### Band gaps of crystals of space group Pm that contain nitrogen

Below are the band gaps of 15 crystals of space group Pm that contain nitrogen. They come from PBEsol calculations in GPAW. The structures come from an earlier relaxation with PBE. The mean atomic mass is not a calculated result. It follows from the formula. These calculations do not show whether all of these crystals can be made. Some exist only on paper.

```
crystal	band gap (eV)	mean atomic mass (u)
Hf2GeN4	1.43	69.4
GaInAsN	0.00	68.4
Al2Ga2As3N	0.00	54.0
Hf3Si3N8	2.17	52.3
AlGa3In4N8	0.41	50.5
Si2GeSn3N8	1.01	42.6
Si2Ge3PbN8	1.17	42.4
AlGa6InN8	1.33	42.0
Ga3As3N8	0.00	39.0
Al2GaInPN3	0.00	38.9
Al2Ga2P3N	0.00	37.5
AlGa2AsN4	0.00	37.2
Zr3Si3N8	1.89	33.6
Ti3Si3N8	1.72	24.3
ScAl2BN4	2.05	20.7
```

Band gap and mean atomic mass vary without a clear pattern across the table. The 8 crystals that contain gallium have a mean band gap of 0.22 eV. The others have a mean of 1.63 eV.